Using the unnamed code at the r2SCAN level, we obtained the volume per atom and density of 11 crystals of space group Imm2, as listed below.

| crystal | volume per atom (Å³) | density (g/cm³) |
|---|---|---|
| Si2N2O | 12.0 | 2.782 |
| Si7C3 | 13.5 | 2.857 |
| Mg6Zn5In | 19.3 | 4.221 |
| SiGe4 | 22.2 | 4.765 |
| ZnCd2Se3 | 26.6 | 5.475 |
| Ge5C | 18.7 | 5.556 |
| GeSn2Pb2 | 35.3 | 6.812 |
| NbVN2 | 9.8 | 7.315 |
| CdWPb2O6 | 14.9 | 8.964 |
| Hf2Ti2NbN5 | 10.7 | 9.585 |
| Ag2Au6Sn | 18.1 | 15.491 |

No clear relation between volume per atom and density is apparent in this table. In terms of atomic quantities, the density equals the mean atomic mass over the volume per atom, and the product of this ratio, in u/Å³, with 1.6605 gives g/cm³. The 3 crystals that contain silicon have a mean density of 3.468 g/cm³, compared with 7.927 g/cm³ for the rest. The density ranges from 2.782 g/cm³ for Si2N2O to 15.491 g/cm³ for Ag2Au6Sn.